Listed here are 9 films with (10-10) faces together with their surface energy and mean nearest-neighbour distance. The values come from PET-OMat-S calculations run in UPET 0.3.1.

| crystal | crystal structure | film | surface energy (J/m²) | mean nearest-neighbour distance (Å) |
|---|---|---|---|---|
| LiC6(10-10) | P6/mmm | 11.2 Å | 3.778 | 1.5206 |
| Al3Ga3Sb3As2P(10-10) | P31m | 6.3 Å | 0.488 | 2.4938 |
| LuF3(10-10) | P-3m1 | 13.4 Å | 0.329 | 2.1600 |
| Mg2CdO3(10-10) | P-3m1 | 8.1 Å | 2.159 | 2.0172 |
| MgSiP2(10-10) | R-3m | 5.1 Å | 0.811 | 2.3881 |
| Zr2AlN(10-10) | P6_3/mmc | 5.6 Å | 1.805 | 2.3432 |
| Fe2Ni(10-10) | P-3m1 | 7.0 Å | 2.110 | 2.4066 |
| Na3LiI4(10-10) | R-3m | 3.9 Å | 0.163 | 2.8664 |
| CdPbSeS(10-10) | P6_3mc | 10.7 Å | 0.133 | 2.6835 |

Of all entries, LiC6(10-10) shows the smallest mean nearest-neighbour distance, 1.5206 Å, while Na3LiI4(10-10) shows the largest, 2.8664 Å. On the whole, the mean nearest-neighbour distance and the surface energy move in opposite directions: a larger mean nearest-neighbour distance mostly goes with a lower surface energy. For Fe2Ni(10-10) and LuF3(10-10), the relation is reversed. The mean nearest-neighbour distance of Fe2Ni(10-10) is larger (2.4066 Å against 2.1600 Å), but its surface energy is higher (2.110 J/m² against 0.329 J/m²).